Calculated density, band gap and mean nearest-neighbour distance of crystals that contain hafnium

The following table gathers calculated values of the density, band gap and mean nearest-neighbour distance for 11 crystals that contain hafnium. All of them come from optB88-vdW calculations carried out in SIESTA.

| crystal | structure | density (g/cm³) | band gap (eV) | mean nearest-neighbour distance (Å) |
|---|---|---|---|---|
| ZrHf4N5 | I4/m | 12.261 | 0.00 | 2.259 |
| HfO2 | I4_1/amd | 8.193 | 4.32 | 2.069 |
| Ba2HfPbO6 | Fm-3m | 8.059 | 1.70 | 2.276 |
| HfTe2 | Pa-3 | 7.981 | 0.00 | 2.921 |
| Sr2HfPbO6 | Fm-3m | 7.315 | 2.11 | 2.247 |
| Ba2HfTiO6 | P4/mmm | 7.154 | 2.29 | 2.196 |
| LuHfAlO5 | Amm2 | 7.150 | 3.51 | 2.000 |
| ZrHfSn2O6 | Pmm2 | 6.872 | 1.55 | 2.123 |
| ZrHfO4 | I-4m2 | 6.412 | 3.91 | 2.077 |
| HfSnS4 | P2/m | 5.133 | 0.00 | 2.579 |
| ZrHfS4 | P2/m | 4.874 | 0.80 | 2.560 |

Averaged over the 7 crystals that contain oxygen, the band gap is 2.77 eV, compared with 0.20 eV for the remaining ones. There is a general tendency for the mean nearest-neighbour distance to be smaller where the band gap is larger. A counterexample is provided by Sr2HfPbO6 and ZrHfSn2O6. With a band gap of 2.11 eV, Sr2HfPbO6 lies above ZrHfSn2O6 at 1.55 eV, but its mean nearest-neighbour distance, at 2.247 Å, is larger than the 2.123 Å found for ZrHfSn2O6.